Computed band gap, density and lattice parameter c of crystals of space group P2 that contain tin

SIESTA 5.4.2 calculations with PBEsol give the band gap, density and lattice parameter c of the 6 crystals of space group P2 that contain tin listed here. The column of mean atomic mass follows directly from each formula.

| crystal | mean atomic mass (u) | band gap (eV) | density (g/cm³) | c (Å) |
|---|---|---|---|---|
| InAu9Sn2 | 177 | 0.0 | 15.765 | 7.6296 |
| InAg9Sn2 | 110 | 0.0 | 9.939 | 7.6215 |
| InCu9Sn2 | 77 | 0.0 | 9.105 | 6.9176 |
| SiGe2SnO8 | 35 | 1.7 | 6.007 | 4.8644 |
| HfSiSnO6 | 47 | 3.3 | 3.908 | 5.7268 |
| SiGeSnO6 | 35 | 2.6 | 3.374 | 5.4553 |

Where the lattice parameter c is larger, the mean atomic mass is usually higher too. Along InCu9Sn2 6.9176 Å, InAg9Sn2 7.6215 Å, InAu9Sn2 7.6296 Å, each step down the group increases the lattice parameter c. These calculations leave open whether all crystals can be made, and some are known only on paper.